# Crystals of space group R3: calculated formation energy, density, net spin moment per atom and volume per atom

This table gathers calculated values of the formation energy, density, net spin moment per atom and volume per atom for 9 crystals of space group R3. All of them come from PBEsol calculations run in VASP. The calculations say nothing about whether each of these crystals can be made, and a number of them exist only on paper.

| crystal | formation energy (eV/atom) | density (g/cm³) | net moment per atom (μB) | volume per atom (Å³) |
|---|---|---|---|---|
| TiFe3O6 | -1.783 | 5.35 | 1.0 | 9.664 |
| Mn3MoGe4 | -0.149 | 8.42 | 0.8 | 13.596 |
| Mn3TeO6 | -1.305 | 5.68 | 0.5 | 11.359 |
| AlFe3O6 | -1.742 | 5.13 | 0.5 | 9.400 |
| Mg2TaMoO6 | -2.504 | 6.38 | 0.3 | 10.965 |
| Ti2ZnNiO6 | -2.326 | 5.23 | 0.2 | 10.024 |
| Hf2ZnCuO6 | -2.453 | 8.55 | 0.1 | 11.306 |
| Sc2TiSbO6 | -2.819 | 4.87 | 0.1 | 12.133 |
| TiGa3O6 | -2.151 | 5.85 | 0.1 | 10.021 |

Among all entries, Mn3MoGe4 shows the highest formation energy and Sc2TiSbO6 the lowest formation energy, with values of -0.149 eV/atom and -2.819 eV/atom respectively. In general, a higher formation energy goes along with a larger net spin moment per atom in these crystals, with some exceptions. One exception is TiGa3O6 compared with Mg2TaMoO6. Although the formation energy of TiGa3O6 is higher, at -2.151 eV/atom against -2.504 eV/atom, its net spin moment per atom of 0.1 μB is smaller than the 0.3 μB of Mg2TaMoO6.